**Computed band gap and net spin moment per atom of sheets that contain bromine**

Below are 8 sheets that contain bromine with their band gap and net spin moment per atom. The values were calculated with LDA, using SIESTA 5.4.2.

```
crystal                               form  band gap (eV)  net moment per atom (μB)
MnBr2                         single layer          0.926                      1.67
Zn3NiBr8                      single layer          0.686                      0.17
CdNi2Br6                      single layer          0.580                      0.44
NiBrCl                        single layer          0.422                      0.67
CrSBr                         single layer          0.318                      1.00
FeBr2     turned 180°, Br over a deeper Br          0.000                      1.33
Zn3CoBr8                      single layer          0.000                      0.25
CuBr2                         single layer          0.000                      0.20
```

Of the crystals in the table, MnBr2 has the largest net spin moment per atom, 1.67 μB, and Zn3NiBr8 the smallest net spin moment per atom, 0.17 μB. For this set, the net spin moment per atom and the band gap appear unrelated.